Data brief on crystals of two elements: net spin moment per atom and band gap

I ran r2SCAN calculations in GPAW 26.7.0 on 6 crystals of two elements, and the table below collects their net spin moment per atom and band gap. I used structures that had already been relaxed with rev-vdW-DF2. Unlike the other columns, the mean atomic mass follows from the formula alone.

```
crystal,structure,net moment per atom (μB),band gap (eV),mean atomic mass (u)
CrCl3,R-3,0.75,2.391,40
NiCl2,R-3m,0.67,2.200,43
CuCl2,C2/m,0.00,0.738,45
NiBr2,R-3m,0.67,1.673,73
VTe2,P6_3/mmc,0.33,0.000,102
NiI2,R-3m,0.67,0.935,104
```

I find the largest net spin moment per atom for CrCl3 (0.75 μB) and the smallest for CuCl2 (0.00 μB). As a rule, the net spin moment per atom is larger where the band gap is larger, with some exceptions. CuCl2 and VTe2 do not fit the tendency. With 0.738 eV against 0.000 eV, CuCl2 has the larger band gap, while its net spin moment per atom of 0.00 μB is smaller than the 0.33 μB of VTe2. For the 3 entries that contain nickel, the mean net spin moment per atom comes to 0.67 μB. For the others it is 0.36 μB.